## The outward shift of the neighbours, maximum shift of a host atom and maximum gap near the Fermi level of point defects in crystals that contain sulfur

Each of the 11 point defects in crystals that contain sulfur in this table comes with its outward shift of the neighbours, maximum shift of a host atom and maximum gap near the Fermi level, as calculated with PBEsol in GPAW 26.7.0.

```
crystal     crystal structure                                                               defect  mean outward shift of neighbours (Å)  max. shift of a host atom (Å)  max. gap near the Fermi level (eV)
PdPtS4                      –    Pd-on-S antisite (next to 1 Pd and 2 Pt), sheet, cell of 36 atoms                                  0.02                            0.0                                 1.1
LiAlS2                   P3m1                                         Al vacancy, cell of 35 atoms                                  0.12                            1.8                                 1.4
LiGaS2                   P3m1                  S vacancy (next to 1 Ga and 3 Li), cell of 35 atoms                                 -0.13                            0.5                                 1.0
SnSeS                       –           Sn vacancy (next to 2 S and 4 Se), sheet, cell of 26 atoms                                 -0.10                            1.1                                 0.8
B6SeC3S2                    –                            Se-on-S antisite, sheet, cell of 36 atoms                                  0.03                            0.0                                 0.9
Cd4Hg2SeS5               P3m1                           Cd vacancy (site 4 of 4), cell of 35 atoms                                 -0.11                            0.3                                 0.4
TaCu3S4                 P-43m                                         Ta vacancy, cell of 31 atoms                                 -0.14                            0.2                                 1.3
Li2S                   I4/mmm  Li vacancy, −1% biaxial strain in the (001) plane, cell of 47 atoms                                  0.11                            0.2                                 3.2
Cd4TeSeS2                 R3m                  Cd vacancy (next to 1 S and 3 Se), cell of 31 atoms                                 -0.20                            0.2                                 0.5
GaInSeS                     –                                  Se vacancy, sheet, cell of 35 atoms                                 -0.28                            0.3                                 0.9
ZnS                     I-4m2   S vacancy, −1% biaxial strain in the (001) plane, cell of 31 atoms                                 -0.35                            0.3                                 2.3
```

Knowing the outward shift of the neighbours of a crystal here tells you little about its maximum gap near the Fermi level. Among the 5 crystals that contain selenium, the mean maximum gap near the Fermi level is 0.7 eV. The remaining crystals average 1.7 eV. No crystal in the table exceeds the maximum gap near the Fermi level of the Li vacancy in Li2S, at 3.2 eV, and none falls below that of the Cd vacancy in Cd4Hg2SeS5, at 0.4 eV.